# Calculated values of electron affinity, minimum direct gap and ionisation energy for films with (010) faces that contain oxygen

Using CP2K with LDA, I obtained the electron affinity, minimum direct gap and ionisation energy of 13 films with (010) faces that contain oxygen, listed in the table below. Prior to these calculations, the crystal structures were relaxed with PBE.

```
crystal         crystal structure                     film  electron affinity (eV)  minimum direct gap (eV)  ionisation energy (eV)
LaYO3(010)                 P2_1/m                    7.6 Å                    1.66                     3.13                    4.58
ZrO2(010)                  P2_1/c                    5.2 Å                    1.94                     2.29                    4.23
LaBO3(010)                 P2_1/m                   10.3 Å                    2.79                     3.82                    6.61
La2MgTiO6(010)             P2_1/c                    8.5 Å                    3.11                     3.00                    6.07
ZrTiPb2O6(010)               Amm2                   16.1 Å                    3.39                     2.35                    5.68
MgSn2O3(010)               P2_1/m                    6.0 Å                    3.47                     1.63                    4.91
TiSnPb2O6(010)               Amm2                    8.0 Å                    3.62                     2.25                    5.72
MgZnO2(010)                Pmc2_1                    5.7 Å                    4.52                     2.24                    6.76
MgZn2O3(010)                    –  15 Å, Zn at the surface                    5.07                     1.46                    6.51
SiO2(010)                      Cc                    8.8 Å                    5.16                     1.74                    6.90
MgCd3O4(010)                   Cm                    8.9 Å                    5.28                     0.85                    6.12
Ag2O3(010)                   Fdd2                    9.7 Å                    6.91                     0.29                    7.07
TiSiO4(010)                  Cmmm                    6.4 Å                    6.94                     1.28                    8.22
```

- The ionisation energy ranges from 4.23 eV for ZrO2(010) to 8.22 eV for TiSiO4(010).
- In general, the ionisation energy is higher where the electron affinity is larger, though not in every case.
- The tendency does not hold for TiSnPb2O6(010) and LaBO3(010). The electron affinity of TiSnPb2O6(010) is larger (3.62 eV, against 2.79 eV for LaBO3(010)). Its ionisation energy is lower (5.72 eV, against 6.61 eV).